In this section we turn to 11 crystals that contain yttrium, whose densities of states near the Fermi level were calculated with WC using GPAW and are set out in the table below. Before these calculations were made, the structures had been relaxed with a different method, PBEsol. The mean atomic mass is listed alongside the calculated values, although it follows simply from the composition given by the formula.

```
crystal   structure  DOS within 0.2 eV of the Fermi level (states/eV per atom)  mean atomic mass (u)
YHfFe4        F-43m                                                      0.753                  81.8
YGaSn         P-62m                                                      0.400                  92.4
Y2InP3        P-6m2                                                      0.208                  64.3
Y3AsSe3         R3m                                                      0.837                  82.7
Y2AlP3        P-6m2                                                      0.203                  49.6
YCu5         P6/mmm                                                      0.553                  67.8
Rb3Y2P3        R-3m                                                      0.496                  65.9
YBi       rock salt                                                      0.151                 148.9
Y2TlP3        P-6m2                                                      0.282                  79.2
YCu       CsCl type                                                      0.593                  76.2
KYHf2Te6       Amm2                                                      0.201                 125.1
```

The highest density of states near the Fermi level in the table belongs to Y3AsSe3 and the lowest to YBi, the two values being 0.837 states/eV per atom and 0.151 states/eV per atom. The density of states near the Fermi level and the mean atomic mass of these crystals do not appear to be related in any clear way. With respect to density of states near the Fermi level, Y2AlP3 and KYHf2Te6 are almost alike, at 0.203 states/eV per atom and 0.201 states/eV per atom, yet the mean atomic mass is 49.6 u for the one and 125.1 u for the other.